# Table of Young's modulus and band gap for crystals that contain selenium

Below are 10 crystals that contain selenium with their Young's modulus and band gap. Each value was calculated in VASP with PBEsol.

<table>
<tr><th>crystal</th><th>structure</th><th>Young's modulus (GPa)</th><th>band gap (eV)</th></tr>
<tr><td>Mg2GaAgSe4</td><td>I-42m</td><td>44</td><td>1.34</td></tr>
<tr><td>Mg2Cd2SeS3</td><td>Amm2</td><td>46</td><td>1.60</td></tr>
<tr><td>Sb4Te3Se3</td><td>C2/m</td><td>52</td><td>0.00</td></tr>
<tr><td>Zn4Se3S</td><td>P3m1</td><td>76</td><td>1.33</td></tr>
<tr><td>SnPb2SeS2</td><td>I4/mmm</td><td>79</td><td>0.00</td></tr>
<tr><td>Ba4SeO3</td><td>Pm-3m</td><td>82</td><td>1.80</td></tr>
<tr><td>Ca2SeS</td><td>P4/mmm</td><td>93</td><td>2.00</td></tr>
<tr><td>La4SeS3</td><td>Pm-3m</td><td>108</td><td>0.00</td></tr>
<tr><td>Mg3ZnSe2S2</td><td>P4/mmm</td><td>120</td><td>0.00</td></tr>
<tr><td>Hf2SeN2</td><td>P-3m1</td><td>226</td><td>0.51</td></tr>
</table>

Knowing the Young's modulus of a crystal here does not help predict its band gap.